Volume per atom and density of crystals that contain phosphorus

The volume per atom and density shown here for 12 crystals that contain phosphorus are calculated values. VASP 6.6.1 was used, with PBEsol as the method. No calculation is needed for the mean atomic mass, which is given by the formula.

```
crystal     structure  mean atomic mass (u)  volume per atom (Å³)  density (g/cm³)
Li5PO           F-43m                  11.7                  14.3            1.351
K4Mg4SbP3        I4mm                  39.0                  26.4            2.459
Al4SbP3           R3m                  40.3                  22.5            2.975
Li4PbP2          R-3m                  42.4                  18.7            3.762
CaNi2P2        I4/mmm                  43.9                  13.8            5.269
Ga7P5N2           R3m                  47.9                  17.5            4.548
Al3InAs2P2       Fmm2                  50.9                  22.8            3.715
AlGa3As2P2       Cmm2                  56.0                  21.4            4.340
Ga6SbAsP4          Cm                  61.6                  21.7            4.707
Ga4In2As5P         Cm                  76.2                  24.0            5.277
In3As2P          Imm2                  87.5                  27.3            5.334
Au4Pb2SbP3         Cm                 141.7                  22.8           10.334
```

A tendency can be seen for the mean atomic mass to be higher in crystals whose density is higher. CaNi2P2 and AlGa3As2P2 go against this. Although the density of CaNi2P2 (5.269 g/cm³) is higher than that of AlGa3As2P2 (4.340 g/cm³), a lower mean atomic mass is obtained for CaNi2P2: 43.9 u against 56.0 u.

Why AlGa3As2P2 is the less dense of the two, despite its heavier atoms, is explained by the room they occupy. Its volume per atom is 21.4 Å³, compared with 13.8 Å³ for CaNi2P2. Density is mean atomic mass over volume per atom, so the volume difference decides the result. Among the listed crystals, the density is highest for Au4Pb2SbP3, at 10.334 g/cm³, and lowest for Li5PO, at 1.351 g/cm³.